This table holds volume per atom and density for 10 crystals of space group P4/nmm. The values come from r2SCAN calculations in the unnamed plane-wave code. Mean atomic masses are taken from the formula and were not calculated.

```
crystal  volume per atom (Å³)  density (g/cm³)  mean atomic mass (u)
BiClO                    19.1             7.53                    87
PbO                      21.1             8.77                   112
CsLiBr2                  33.4             3.72                    75
BaZnPF                   20.4             5.15                    63
CaO                      13.9             3.35                    28
InSe2                    23.7             6.36                    91
SiC                      11.4             2.93                    20
As2S                     21.1             4.78                    61
AsHCl                    16.3             3.78                    37
LaBeAsO                  17.5             5.67                    60
```

Crystals with a higher mean atomic mass mostly have a higher density. CsLiBr2 runs against this: its mean atomic mass is higher than that of LaBeAsO (75 u against 60 u), but its density is lower (3.72 g/cm³ against 5.67 g/cm³). CsLiBr2 has heavier atoms than LaBeAsO but is still less dense. The cause is the larger room each atom of CsLiBr2 takes up, 33.4 Å³ compared with 17.5 Å³. The highest density belongs to PbO, the lowest to SiC.